## Effective electron mass, effective hole mass and mean nearest-neighbour distance of crystals that contain oxygen

The table below collects the effective electron mass, effective hole mass and mean nearest-neighbour distance for 8 crystals that contain oxygen, computed with PBE+D4 in CP2K 2026.2.

| crystal | structure | electron mass (mₑ) | hole mass (mₑ) | mean nearest-neighbour distance (Å) |
|---|---|---|---|---|
| Bi2SeO2 | I4/mmm | 0.159 | 0.5 | 2.524 |
| MgZn2CdO4 | Amm2 | 0.173 | 0.5 | 2.005 |
| Mg5ZnO6 | Cmmm | 0.305 | 0.8 | 2.124 |
| LiAlO2 | R-3m | 0.514 | 1.7 | 1.962 |
| Li2O | antifluorite | 0.518 | 1.4 | 1.990 |
| AgPH2O2 | C2/m | 0.732 | 1.2 | 1.615 |
| MgCO3 | R-3c | 1.147 | 3.5 | 1.467 |
| SbPO4 | P2_1/m | 1.150 | 0.8 | 1.643 |

As a rough rule in this table, a larger mean nearest-neighbour distance goes along with a smaller effective hole mass, with some exceptions. One exception is LiAlO2 against AgPH2O2: LiAlO2 has the larger mean nearest-neighbour distance (1.962 Å against 1.615 Å), yet its effective hole mass is larger, 1.7 mₑ against 1.2 mₑ. If you put Li2O next to SbPO4, you see the tendency fail again. The mean nearest-neighbour distance of Li2O is larger (1.990 Å against 1.643 Å), but its effective hole mass (1.4 mₑ) is larger than that of SbPO4 (0.8 mₑ).